**Calculated band gap, formation energy and mean nearest-neighbour distance for crystals that contain sulfur**

Using SIESTA with BLYP+D3, the band gap, formation energy and mean nearest-neighbour distance were calculated for 8 crystals that contain sulfur, and the results are collected in the table below. The column with the mean atomic mass follows from the formula alone and is not a calculated result. In general, BLYP+D3 gives band gaps smaller than those that are measured.

| crystal | structure | band gap (eV) | mean atomic mass (u) | formation energy (eV/atom) | mean nearest-neighbour distance (Å) |
|---|---|---|---|---|---|
| Mg3ZnSO3 | Amm2 | 1.1 | 27.29 | -2.222 | 2.1875 |
| Mg3ZnS2O2 | Cmmm | 2.1 | 29.30 | -1.808 | 2.2748 |
| AlInCu2S4 | I-4 | 0.9 | 49.64 | -0.967 | 2.3304 |
| MgZn5S6 | P3m1 | 2.4 | 45.30 | -1.161 | 2.3635 |
| Zn6Cd2TeSeS6 | Pm | 0.6 | 63.50 | -0.848 | 2.4104 |
| MgCd5S6 | P3m1 | 1.5 | 64.89 | -1.047 | 2.5296 |
| Cd12TeSeS10 | P1 | 0.9 | 78.17 | -0.834 | 2.5685 |
| Mg3ZnS4 | Cmmm | 1.2 | 33.32 | -1.530 | 2.6072 |

- The highest formation energy is found for Cd12TeSeS10 and the lowest for Mg3ZnSO3, with values of -0.834 eV/atom and -2.222 eV/atom.
- There is a general tendency for the formation energy and the mean atomic mass to rise together, so a higher formation energy usually comes with a higher mean atomic mass.
- AlInCu2S4 and MgCd5S6 go against this tendency. AlInCu2S4 has the higher formation energy of the two (-0.967 eV/atom against -1.047 eV/atom), but its mean atomic mass (49.64 u) is lower than that of MgCd5S6 (64.89 u).